This table gives calculated values of the density, band gap, formation energy and mean nearest-neighbour distance for 19 crystals of four elements, obtained with r2SCAN in GPAW 26.7.0.

```
crystal,density (g/cm³),band gap (eV),formation energy (eV/atom),mean nearest-neighbour distance (Å)
BaSc2B2O7 (R32),2.81,4.63,-3.1632,1.6194
RbKNiF6 (F-43m),3.58,2.52,-2.4687,2.0369
SrAl2B2Se7 (R32),3.16,2.28,-0.7479,2.1246
BaTiAl2O6 (R32),5.11,1.88,-2.8951,1.9239
Al2Ga2AsP3 (Pm),3.55,1.56,-0.5949,2.3805
SiGe4SnC6 (Cm),5.71,1.56,0.3330,1.9586
MgPb2SeS2 (I4/mmm),6.48,1.39,-0.9270,2.7140
HfZnTl2S4 (C2/m),7.02,1.21,-1.0533,2.6300
Cu2ZnSnS4 (I-4),4.59,0.49,-0.5968,2.3267
ZrPtSn2Se8 (C2/m),6.12,0.42,-0.6683,2.6007
ScGeBiTe4 (I-4m2),6.28,0.00,-0.4817,2.9354
ZrHfTiN3 (P3m1),8.96,0.00,-1.8959,2.2170
Zr3HfC2N2 (Cmmm),8.43,0.00,-1.5654,2.3047
ZrTi3Si4Ge4 (C2),5.68,0.00,-0.4460,2.5816
V4GeSnC4 (P3m1),5.45,0.00,0.1512,2.0298
Si3Ge3PbC (R3m),5.37,0.00,0.3816,2.2042
Zr2HfTiSi4 (Pm),6.43,0.00,-0.8906,2.5655
NiIr3Si3Ge (Pm),11.64,0.00,-0.5824,2.4002
NbAlRhRu (P4mm),9.19,0.00,-0.6814,2.6193
```

There is a general tendency for the band gap to be smaller where the density is higher. Compare MgPb2SeS2 (density 6.48 g/cm³, band gap 1.39 eV) with Si3Ge3PbC (density 5.37 g/cm³, band gap 0.00 eV). The density is higher for MgPb2SeS2, but the band gap is larger, contrary to the tendency.

Such calculations leave open whether all these crystals can be made. Several of them exist only on paper.